The table lists the ionisation energy, minimum direct gap and electron affinity of 17 films with (11-20) faces, which we calculate with PBE in GPAW. A relaxation with PBEsol provides the crystal structures used here.

\begin{tabular}{lrrrrr}
\hline
crystal & crystal structure & film & ionisation energy (eV) & minimum direct gap (eV) & electron affinity (eV) \\
\hline
AlGaInAs3(11-20) & P3m1 & 6.2 Å & 5.0 & 0.6 & 4.66 \\
LiAgCl2(11-20) & R-3m & 7.4 Å & 5.8 & 2.7 & 3.24 \\
ScCuS2(11-20) & P3m1 & 5.6 Å & 4.9 & 1.1 & 3.97 \\
Ca2SbCl(11-20) & P3m1 & 6.9 Å & 3.8 & 1.1 & 2.80 \\
In2CS(11-20) & R3m & 5.7 Å & 4.7 & 0.5 & 4.29 \\
Si3Ge(11-20) & P3m1 & 3.9 Å, H-capped & 5.5 & 3.4 & 2.47 \\
Si(11-20) & P6\_3/mmc & 9.6 Å, H-capped & 4.8 & 1.6 & 3.43 \\
BN(11-20) & wurtzite & 12.7 Å & 6.7 & 4.3 & 2.67 \\
Cd3TeSe2(11-20) & P3m1 & 8.8 Å & 5.5 & 1.4 & 4.09 \\
GaInSbP(11-20) & P3m1 & 8.4 Å & 4.8 & 1.1 & 3.86 \\
Cd3Ge5Pb2N10(11-20) & – & 8 Å, Pb at the surface & 4.5 & 0.5 & 4.06 \\
CdGeAsP(11-20) & R3m & 8.1 Å & 4.7 & 0.4 & 4.52 \\
Ga2InBiSb2(11-20) & P3m1 & 8.9 Å & 4.2 & 0.7 & 3.69 \\
BaHfS3(11-20) & P3m1 & 4.4 Å & 5.4 & 2.9 & 2.57 \\
AsP(11-20) & R3m & 5.4 Å & 5.0 & 0.6 & 4.66 \\
Zn2TeSe(11-20) & P3m1 & 10.3 Å & 5.3 & 1.7 & 3.62 \\
In2SbP(11-20) & R3m & 6.5 Å & 4.7 & 0.6 & 4.40 \\
\hline
\end{tabular}

The ionisation energy mostly increases along with the minimum direct gap: a larger minimum direct gap usually comes with a higher ionisation energy. Ca2SbCl(11-20) departs from this trend: its minimum direct gap is larger than that of AlGaInAs3(11-20) (1.1 eV against 0.6 eV), yet its ionisation energy is lower (3.8 eV against 5.0 eV). Of all crystals listed, BN(11-20) shows the highest ionisation energy, at 6.7 eV, while Ca2SbCl(11-20) shows the lowest, at 3.8 eV.